Crystals that contain tantalum and their calculated Poisson's ratio and minimum optical phonon frequency

The table lists the Poisson's ratio and minimum optical phonon frequency of 17 crystals that contain tantalum. All values were calculated with PET-OMAD-S in UPET 0.3.1.

```
crystal,structure,Poisson's ratio,min. optical phonon at Γ (cm⁻¹)
TaVWN3,Amm2,0.257,129.94
TiTaMo2,Pmmm,0.391,136.16
Ta2AgRu,I4/mmm,0.406,115.31
TiTaAl2,I4/mmm,0.267,154.45
Ta4C3N,Pm-3m,0.289,-41.46
TaReWP3,Cm,0.292,105.55
TaWBC,P-6m2,0.349,153.16
TaNbNi2,P4/mmm,0.352,115.75
TaNbC2,Imm2,0.305,159.97
Ta5NbRu6,C2/m,0.364,59.60
TiTaSi2,P-6m2,0.305,144.29
YTaO4,P2/c,0.293,119.25
Ti2Ta3Si2C3,R3m,0.388,23.65
Zr3Ta2Nb2N7,R3m,0.292,68.84
Ta2PtRu,I4/mmm,0.349,118.09
TaNbW2O8,Cmm2,0.309,127.39
TaNbVC2,R3m,0.291,100.88
```

In this table, the minimum optical phonon frequency and the Poisson's ratio show no clear relation. The minimum optical phonon frequency is almost equal for TiTaAl2 (154.45 cm⁻¹) and TaWBC (153.16 cm⁻¹). The Poisson's ratio is not. It is 0.267 for TiTaAl2 and 0.349 for TaWBC. By convention, the table reports an imaginary phonon frequency as a negative value. When such a value appears, the structure is not stable in this form.